Listed here are 16 films with (110) faces together with their electron affinity and ionisation energy, each calculated with PBE in CP2K. Structural relaxation was carried out separately, with PBEsol, before the present calculations.

| crystal | crystal structure | film | electron affinity (eV) | ionisation energy (eV) |
|---|---|---|---|---|
| SiGeO4(110) | I4_1md | 6.5 Å | 5.454 | 8.5 |
| ZrO2(110) | I4_1/amd | 5.7 Å | 2.801 | 6.8 |
| SiO2(110) | C222_1 | 13.1 Å | 4.712 | 6.5 |
| TaCrO4(110) | I4_1md | 7.0 Å | 5.359 | 6.4 |
| GeSe2(110) | I-42d | 8.1 Å | 4.404 | 5.8 |
| GaN(110) | – | 11 Å, Ga at the surface | 4.162 | 5.7 |
| InCuSe2(110) | I-42d | 8.2 Å | 4.293 | 5.0 |
| GaAgTe2(110) | I-42d | 8.9 Å | 3.575 | 4.8 |
| Ge(110) | Ia-3 | 7.4 Å, H-capped | 3.933 | 4.5 |
| Pb4TeSe2S(110) | P4mm | 12.3 Å | 3.663 | 4.4 |
| YSc4InN6(110) | – | 9 Å, In at the surface | 3.731 | 4.2 |
| TiNiSi(110) | half-Heusler | 7.8 Å | 3.913 | 4.0 |
| Sn4PbSe5(110) | I4/mmm | 6.0 Å | 3.333 | 4.0 |
| ZrPdSn(110) | half-Heusler | 4.5 Å | 3.839 | 4.0 |
| Rb4HCl3(110) | P4/mmm | 12.9 Å | 0.842 | 4.0 |
| ScAlN2(110) | P4/mmm | 8.6 Å | 2.306 | 3.7 |

There is a general tendency for the ionisation energy to be higher in crystals whose electron affinity is larger. Ge(110) and ZrO2(110) run against this tendency. Ge(110) has the larger electron affinity of the two (3.933 eV against 2.801 eV), yet its ionisation energy is lower (4.5 eV against 6.8 eV). Taking the 4 crystals that contain oxygen as a group gives a mean ionisation energy of 7.0 eV, compared with 4.5 eV for the rest of the table.